The table lists the density, volume per atom and band gap of 9 crystals of two elements, calculated with PBEsol+D3(BJ)-ATM in the unnamed code.

| crystal | density (g/cm³) | volume per atom (Å³) | band gap (eV) |
|---|---|---|---|
| ZnTe (zinc blende) | 5.933 | 27.01 | 1.395 |
| AlAs (zinc blende) | 3.795 | 22.30 | 1.302 |
| SiGe3 (R3m) | 4.745 | 21.52 | 0.334 |
| WSe2 (P6_3/mmc) | 10.011 | 18.90 | 0.710 |
| MoSe2 (P6_3/mmc) | 7.490 | 18.76 | 0.569 |
| TaS2 (Pa-3) | 7.675 | 17.67 | 0.000 |
| RhRu (P4/mmm) | 12.845 | 13.18 | 0.000 |
| GaN (zinc blende) | 6.198 | 11.22 | 1.790 |
| AlN (zinc blende) | 3.293 | 10.33 | 3.200 |

The volume per atom of ZnTe, 27.01 Å³, is the largest value in the table, and that of AlN, 10.33 Å³, is the smallest. In this table, the volume per atom and the density show no clear relation. The density is calculated as the mean atomic mass divided by the volume per atom, then multiplied by 1.6605 to convert from u per Å³ to g/cm³.